**Films that contain tellurium: minimum direct gap, surface energy and electron affinity**

We calculate the minimum direct gap, surface energy and electron affinity of 13 films that contain tellurium with r2SCAN+rVV10, running the unnamed code, and collect the results in this table.

```
crystal            crystal structure    film  minimum direct gap (eV)  surface energy (J/m²)  electron affinity (eV)
CdPbTe2(11-20)                  R-3m  11.2 Å                      0.4                  0.505                   4.536
Cu2GeTeS2(100)                  Imm2   7.8 Å                      0.5                  0.518                   4.672
RuTeSe(010)                   Pmn2_1  18.5 Å                      0.5                  1.340                   4.595
ZnTe(11-20)                   P6_422  11.4 Å                      0.7                  0.542                   4.301
SnPb2Te2Se(10-10)              P-3m1   7.8 Å                      0.9                  0.453                   4.142
ZnInAsTe(11-20)                  R3m   6.4 Å                      1.0                  0.600                   4.272
Zn4TeSe2S(100)                 I-42m  14.2 Å                      1.1                  1.036                   3.830
HgZnTe2(11-20)                   R3m   6.8 Å                      1.4                  0.330                   3.876
PbTe(110)                  rock salt   4.5 Å                      1.5                  0.334                   3.508
Pb5Te3Se2(11-20)                R-3m   4.5 Å                      1.5                  0.340                   3.355
BeCdTeSe(11-20)                 P3m1  12.5 Å                      2.0                  0.404                   3.692
MgZn2Te3(11-20)                 P3m1   8.9 Å                      2.5                  0.419                   3.130
MgZnTe2(110)                   I-42d  11.1 Å                      2.6                  0.451                   3.249
```

The table's largest minimum direct gap belongs to MgZnTe2(110) (2.6 eV), its smallest to CdPbTe2(11-20) (0.4 eV). In most cases, a crystal whose electron affinity is larger has a smaller minimum direct gap. Cu2GeTeS2(100) and CdPbTe2(11-20) run against this tendency: Cu2GeTeS2(100) has the larger electron affinity (4.672 eV against 4.536 eV), yet its minimum direct gap is larger (0.5 eV against 0.4 eV).